# Crystals of space group I4/mmm, with mean nearest-neighbour distance and elastic constant C13

Here are 11 crystals of space group I4/mmm. The mean nearest-neighbour distance and elastic constant C13 in each row come from PBEsol calculations run in VASP 6.6.1.

| crystal | mean nearest-neighbour distance (Å) | C13 (GPa) |
|---|---|---|
| KN2 | 1.6764 | 0.73 |
| Sn4PbTe4Se | 3.0848 | 5.36 |
| K5Sr2Bi3 | 3.5697 | 9.22 |
| InO | 2.1961 | 56.87 |
| SrRh2P2 | 2.5142 | 65.68 |
| LaRu2P2 | 2.4950 | 83.48 |
| YCo2Si2 | 2.3944 | 108.41 |
| TaSi2 | 2.6673 | 109.02 |
| Zr4TaC5 | 2.2733 | 111.25 |
| Ti2MoN3 | 2.1000 | 140.77 |
| Au8Pt | 2.8527 | 175.58 |

No clear link between the mean nearest-neighbour distance and the elastic constant C13 shows up in these rows. The mean nearest-neighbour distance ranges from 1.6764 Å for KN2 up to 3.5697 Å for K5Sr2Bi3.